Crystals that contain potassium: calculated maximum zone-centre phonon frequency without LO shift, minimum optical phonon frequency and mean nearest-neighbour distance

The following table gives calculated values for the maximum zone-centre phonon frequency without LO shift, minimum optical phonon frequency and mean nearest-neighbour distance of 10 crystals that contain potassium. The calculations were carried out in SevenNet 0.13.0 with SevenNet-l3i5.

\begin{tabular}{lrrr}
\hline
crystal & max. phonon at Γ, no LO shift (cm⁻¹) & min. optical phonon at Γ (cm⁻¹) & mean nearest-neighbour distance (Å) \\
\hline
KCuH2O2 (Amm2) & 3797 & -503 & 1.411 \\
KScRu2O6 (P4/mmm) & 834 & -258 & 2.094 \\
RbKCd2F6 (Fm-3m) & 476 & -84 & 2.429 \\
KNaTa2S6 (P4/mmm) & 416 & -74 & 2.615 \\
KPbCl3 (cubic perovskite) & 127 & -51 & 3.084 \\
CsKSn2Cl6 (P4/mmm) & 215 & -40 & 3.018 \\
KLaZr2O6 (Amm2) & 723 & -35 & 2.198 \\
KBiF6 (P4\_2/mcm) & 535 & -34 & 2.122 \\
KHf2FeO6 (Amm2) & 798 & 33 & 2.079 \\
KGdSeO (R3m) & 329 & 81 & 2.701 \\
\hline
\end{tabular}

Of the crystals in the table, KPbCl3 has the largest mean nearest-neighbour distance, 3.084 Å, and KCuH2O2 has the smallest, 1.411 Å. Broadly speaking, the mean nearest-neighbour distance decreases as the maximum zone-centre phonon frequency without LO shift increases in this set, so that a higher maximum zone-centre phonon frequency without LO shift generally means a smaller mean nearest-neighbour distance. The tendency does not hold for every pair. Compare KScRu2O6 and KHf2FeO6: KScRu2O6 has the higher maximum zone-centre phonon frequency without LO shift (834 cm⁻¹ against 798 cm⁻¹), while its mean nearest-neighbour distance is larger (2.094 Å against 2.079 Å). In the table of phonon frequencies, a negative value should be read as an imaginary frequency. Such a frequency indicates that the structure is not stable in this form.